# Crystals of three elements compared by band gaps

This table holds band gaps for 8 crystals of three elements. The values come from mBEEF calculations in VASP 6.6.1. Before these calculations, each structure was relaxed with HSE06. Mean atomic mass comes from the formula, not from the calculations.

\begin{tabular}{lrr}
\hline
crystal & mean atomic mass (u) & band gap (eV) \\
\hline
Mg2PN3 (Cmc2\_1) & 20.27 & 4.57 \\
Ca2NiN2 (I4/mmm) & 33.37 & 1.03 \\
Cu2SiS3 (Cmc2\_1) & 41.89 & 1.75 \\
GaAgO2 (R-3m) & 52.40 & 1.00 \\
NbBiO4 (I4\_1/a) & 60.98 & 3.22 \\
ZnSnP2 (I-42d) & 61.51 & 1.33 \\
MgGeSb2 (I-42d) & 85.11 & 0.68 \\
Pb3TeSe2 (P2/m) & 151.19 & 0.52 \\
\hline
\end{tabular}

Where the band gap is larger, the mean atomic mass is mostly lower. One exception: NbBiO4 has a larger band gap than Ca2NiN2 (3.22 eV against 1.03 eV), while its mean atomic mass is higher (60.98 u against 33.37 u). Likewise, ZnSnP2 has a larger band gap than GaAgO2 (1.33 eV against 1.00 eV), while its mean atomic mass is higher: 61.51 u against 52.40 u.